Calculations with PBE+D3(BJ) in GPAW were carried out for 9 sheets that contain tungsten. The table gives the resulting band gap, ionisation energy and energy above the bulk.

```
crystal           form  band gap (eV)  ionisation energy (eV)  energy above the bulk (J/m²)
V2WMoO10  single layer          0.288                    5.74                         0.609
TiWMoS6   single layer          0.333                    6.10                         0.561
Au2WS4        3 layers          0.807                    5.08                         0.379
WMoSe4        5 layers          0.874                    4.87                         0.595
WSe2          3 layers          1.092                    4.83                         0.600
WS2           3 layers          1.134                    5.14                         0.576
WMo2Se6   single layer          1.547                    5.22                         0.561
Cu2WS4    single layer          1.607                    5.67                         0.408
W3MoS8    single layer          1.821                    5.75                         0.542
```

Comparing the energy above the bulk with the ionisation energy across the table reveals no clear pattern. The 3 crystals that contain selenium have a mean ionisation energy of 4.97 eV, the remaining ones a mean of 5.58 eV.